Crystals with the rock-salt structure and their lattice parameter a, formation energy and Poisson's ratio

The table contains 13 crystals with the rock-salt structure. For each crystal it shows the lattice parameter a, formation energy and Poisson's ratio, calculated with PBEsol in VASP.

| crystal | a (Å) | formation energy (eV/atom) | Poisson's ratio |
|---|---|---|---|
| KF | 5.3094 | -2.7256 | 0.2714 |
| CsCl | 6.9003 | -2.0102 | 0.3033 |
| NaCl | 5.5945 | -1.8375 | 0.2569 |
| NaI | 6.3924 | -1.4146 | 0.2736 |
| TaN | 4.3797 | -1.0610 | 0.3399 |
| ScSb | 5.8087 | -0.9776 | 0.2800 |
| TiC | 4.2947 | -0.9188 | 0.2118 |
| ZrSi | 5.3442 | -0.7463 | 0.3249 |
| NbP | 5.0199 | -0.6911 | 0.2944 |
| CuSe | 5.0517 | -0.0905 | 0.3468 |
| GaP | 5.0915 | -0.0591 | 0.3549 |
| InAs | 5.6536 | -0.0563 | 0.3261 |
| TaAs | 5.2110 | -0.0068 | 0.3768 |

TaAs has the highest formation energy, -0.0068 eV/atom. KF has the lowest, -2.7256 eV/atom. As a rule of thumb for this table, the higher the formation energy, the higher the Poisson's ratio. Not every pair of crystals follows it. Compare TiC and CsCl. TiC has the higher formation energy, -0.9188 eV/atom against -2.0102 eV/atom. Its Poisson's ratio, however, is lower: 0.2118 against 0.3033.